## Crystals that contain selenium and their calculated density of states near the Fermi level, shear modulus and Fermi velocity

For 7 crystals that contain selenium we calculated the density of states near the Fermi level, shear modulus and Fermi velocity with rev-vdW-DF2 in VASP, and the table collects the results.

```
crystal,structure,DOS within 0.2 eV of the Fermi level (states/eV per atom),shear modulus (GPa),mean Fermi velocity (×10⁵ m/s)
WSe2,CdI2 type,0.364,29.3,4.08
TaSe2,CdI2 type,0.516,30.9,5.30
GeSe2,CdI2 type,0.316,16.4,3.30
WSeS,P3m1,0.374,29.7,3.74
RuSe2,CdI2 type,1.288,18.8,2.74
Cd2TeSe,P4/mmm,0.337,25.1,4.62
ReSeS,R3m,0.760,22.6,3.20
```

The shear modulus spans from 16.4 GPa for GeSe2 up to 30.9 GPa for TaSe2. The shear modulus and the Fermi velocity mostly go up together here. Where the shear modulus is higher, the Fermi velocity is usually higher too. WSeS and Cd2TeSe go against the trend. WSeS has the higher shear modulus of the two (29.7 GPa versus 25.1 GPa), but its Fermi velocity of 3.74 ×10⁵ m/s is lower than the 4.62 ×10⁵ m/s we get for Cd2TeSe.